### Density of states near the Fermi level and change in volume per atom of point defects in crystals that contain molybdenum

Calculations with PBE in VASP 6.6.1 provide the density of states near the Fermi level and change in volume per atom of the 11 point defects in crystals that contain molybdenum shown in the table below.

```
crystal     crystal structure                                          defect  DOS within 0.4 eV of the Fermi level (states/eV per atom)  change in volume (%)
Al5CuWMo               P4/mmm                      Co-doped, cell of 32 atoms                                                        0.3                  -0.2
MoSiGe                   I4mm                                        11.1% Cu                                                        0.3                  -0.4
TaMo2C3                 P-6m2                                         4.17% S                                                        0.4                   1.5
HfMoN2                  P-6m2                                           25% C                                                        0.5                   0.7
NbMoSi2Ge2                 Pm                                          25% In                                                        0.5                   4.1
W3Mo                     R-3m  20% Cr, +1% biaxial strain in the (0001) plane                                                        0.6                  -0.6
ScTaMo4                 F-43m                      Hf-doped, cell of 24 atoms                                                        0.6                   0.0
NbMo2                    Fmmm                                          25% Ta                                                        0.6                   0.2
TiMoC                    P3m1                       B-doped, cell of 27 atoms                                                        0.7                   0.5
W2MoN3                   P3m1                                          25% Zr                                                        0.7                   4.8
Mo                        bcc                                        3.12% Re                                                        0.7                  -0.2
```

The density of states near the Fermi level and the change in volume per atom show no discernible correlation here. The change in volume per atom ranges from -0.6 % for W3Mo with 20% Cr to 4.8 % for W2MoN3 with 25% Zr.